The following table contains 7 films with (11-20) faces. For each, the density of states near the Fermi level and work function were computed with vdW-DF2 in SIESTA 5.4.2. The geometries were taken from an earlier relaxation carried out with PBE.

| crystal | crystal structure | film | DOS within 0.2 eV of the Fermi level (states/eV per atom) | work function (eV) |
|---|---|---|---|---|
| InNiAuSn(11-20) | P3m1 | 8.4 Å | 0.59 | 4.38 |
| HfTaN2(11-20) | P-6m2 | 9.1 Å | 0.48 | 3.89 |
| Ti2CN(11-20) | R-3m | 9.1 Å | 0.48 | 3.64 |
| La3ScGe3(11-20) | P-6m2 | 7.0 Å | 0.80 | 3.24 |
| LaY(11-20) | P3m1 | 7.4 Å | 1.80 | 2.17 |
| Ti2PBr(11-20) | P-6m2 | 10.1 Å | 0.85 | 3.59 |
| TiAl2CoNi2(11-20) | P3m1 | 8.2 Å | 0.75 | 4.34 |

As a rule, the crystals whose work function is larger are those whose density of states near the Fermi level is lower. The tendency is not without exceptions. One departure from the trend concerns TiAl2CoNi2(11-20) and Ti2CN(11-20). With a work function of 4.34 eV, TiAl2CoNi2(11-20) lies above Ti2CN(11-20) at 3.64 eV, but its density of states near the Fermi level, 0.75 states/eV per atom, is higher than that of Ti2CN(11-20), 0.48 states/eV per atom.